**Effective hole mass and minimum direct gap of crystals of space group P2_1/c that contain oxygen**

We report the effective hole mass and minimum direct gap of 10 crystals of space group P2_1/c that contain oxygen, calculated at the PBEsol level with GPAW. Unlike the other columns, the mean atomic mass follows from the composition.

```
crystal  hole mass (mₑ)  mean atomic mass (u)  minimum direct gap (eV)
BiSbO4              1.2                 65.79                    1.520
SnSiO4              1.4                 35.13                    2.092
PbSe2O5             1.5                 55.64                    3.017
CO2                 1.7                 14.67                    6.218
Zn3N2O8             1.8                 27.09                    3.511
CaMgO4              2.0                 21.40                    3.569
Pb2O3               2.4                 92.48                    1.212
ScTaO4              2.7                 48.32                    2.612
YTaO4               3.3                 55.64                    2.727
YNbO4               4.3                 40.97                    2.173
```

As a general tendency, the mean atomic mass is lower in crystals whose minimum direct gap is larger. For PbSe2O5 and SnSiO4 the pattern is reversed: PbSe2O5 leads in minimum direct gap (3.017 eV against 2.092 eV), yet its mean atomic mass is higher (55.64 u against 35.13 u). The minimum direct gap ranges from 1.212 eV for Pb2O3 to 6.218 eV for CO2.